The table lists the volume per atom and density of 7 crystals that contain sodium, calculated with SevenNet-0+D3(BJ) in SevenNet. The mean atomic mass is not a result of the calculations but follows directly from the formula.

<table>
<tr><th>crystal</th><th>structure</th><th>mean atomic mass (u)</th><th>volume per atom (Å³)</th><th>density (g/cm³)</th></tr>
<tr><td>KNa4CuSb2</td><td>R-3m</td><td>54.77</td><td>26.27</td><td>3.5</td></tr>
<tr><td>NaLiMn3O6</td><td>C2</td><td>26.43</td><td>10.97</td><td>4.0</td></tr>
<tr><td>KNa4AgSb2</td><td>R-3m</td><td>60.31</td><td>27.48</td><td>3.6</td></tr>
<tr><td>KNa4AuSb2</td><td>R-3m</td><td>71.44</td><td>27.55</td><td>4.3</td></tr>
<tr><td>NaBiO2</td><td>R-3m</td><td>65.99</td><td>14.93</td><td>7.3</td></tr>
<tr><td>NaRhO2</td><td>R-3m</td><td>39.47</td><td>10.97</td><td>6.0</td></tr>
<tr><td>NaYbS2</td><td>R-3m</td><td>65.04</td><td>21.92</td><td>4.9</td></tr>
</table>

For KNa4CuSb2 26.27 Å³, KNa4AgSb2 27.48 Å³, KNa4AuSb2 27.55 Å³, the volume per atom increases each time the changing element is replaced by the one below it in the group. The mean atomic mass and the volume per atom mostly rise together: crystals with a higher mean atomic mass usually show a larger volume per atom.

The tendency does not hold for NaBiO2 and KNa4CuSb2. Although NaBiO2 has a higher mean atomic mass (65.99 u, compared with 54.77 u), its volume per atom is smaller: 14.93 Å³ against 26.27 Å³. Similar mean atomic masses, 65.99 u and 65.04 u, go with clearly different volumes per atom in NaBiO2 and NaYbS2: 14.93 Å³ and 21.92 Å³. A mean volume per atom of 12.29 Å³ is found for the 3 crystals that contain oxygen, compared with 25.80 Å³ for the rest.

The calculations say nothing about whether each of these crystals can be made. Some of them have so far existed only on paper.